The table lists the ionisation energy and band gap of 11 films that contain indium, as calculated with RPBE+D3 in GPAW 26.7.0. Relaxation of the crystal structures had been carried out with PBEsol in advance.

```
crystal          crystal structure                     film  ionisation energy (eV)  band gap (eV)
GaIn2Sb3(11-20)               P3m1                    6.8 Å                     4.3           0.17
InAs(110)              zinc blende                    6.5 Å                     4.8           0.45
In2SbP(110)                      –   8 Å, Sb at the surface                     4.1           0.57
GaInAsN(11-20)                P3m1                    7.5 Å                     5.0           0.66
In3Au2I5(001)                    –  12 Å, Au at the surface                     5.1           1.17
InP(110)                         –    8 Å, P at the surface                     5.2           1.40
InI(001)                         –  12 Å, In at the surface                     4.8           1.54
GaInSbN(11-20)                P3m1                    3.9 Å                     4.7           1.57
In3Tl2I5(001)                    –  12 Å, Tl at the surface                     4.7           1.58
K2In3I5(001)                     –   12 Å, K at the surface                     4.0           2.13
Al2In2PN3(010)                  Cm                    3.5 Å                     5.5           2.24
```

The ionisation energy ranges from 4.0 eV for K2In3I5(001) to 5.5 eV for Al2In2PN3(010). For these crystals, the ionisation energy shows no clear dependence on the band gap. Crystals that contain antimony, 3 in number, have a mean ionisation energy of 4.4 eV. For the others the mean is 4.9 eV.